# Volumes per atom of crystals of space group P4/mmm

For 15 crystals of space group P4/mmm, we calculated the volumes per atom. The calculations used PBE and were carried out in Quantum ESPRESSO. Unlike the other columns, the mean atomic mass is not a calculated value. It is read off the formula.

<table>
<tr><th>crystal</th><th>volume per atom (Å³)</th><th>mean atomic mass (u)</th></tr>
<tr><td>GaCuO2</td><td>10.431</td><td>41.3</td></tr>
<tr><td>FeCo2Ni</td><td>11.082</td><td>58.1</td></tr>
<tr><td>Ca2VRhO6</td><td>11.551</td><td>33.0</td></tr>
<tr><td>SrTi2PbO6</td><td>12.347</td><td>48.7</td></tr>
<tr><td>Mg2ScNbO6</td><td>12.743</td><td>28.2</td></tr>
<tr><td>LuYSc2O6</td><td>12.746</td><td>45.0</td></tr>
<tr><td>YScN2</td><td>13.227</td><td>40.5</td></tr>
<tr><td>CoPd</td><td>13.369</td><td>82.7</td></tr>
<tr><td>IrMoO6</td><td>13.669</td><td>48.0</td></tr>
<tr><td>Zr2AuSbO6</td><td>13.918</td><td>59.7</td></tr>
<tr><td>MnFePd6</td><td>14.888</td><td>93.7</td></tr>
<tr><td>AlW</td><td>15.497</td><td>105.4</td></tr>
<tr><td>Ba2SnPbO6</td><td>15.621</td><td>69.7</td></tr>
<tr><td>Y2BiAs</td><td>28.259</td><td>115.4</td></tr>
<tr><td>Cs2AgSbI6</td><td>45.585</td><td>125.7</td></tr>
</table>

The volume per atom is largest for Cs2AgSbI6 (45.585 Å³) and smallest for GaCuO2 (10.431 Å³). In most cases, the crystals with the larger volume per atom also show the higher mean atomic mass.

YScN2 and FeCo2Ni break the pattern. The volume per atom of YScN2, 13.227 Å³, is larger than the 11.082 Å³ of FeCo2Ni. Even so, its mean atomic mass is lower: 40.5 u against 58.1 u. The volume per atom of YScN2 is 13.227 Å³, and that of CoPd is 13.369 Å³. These are nearly the same. The mean atomic mass, 40.5 u against 82.7 u, is clearly not.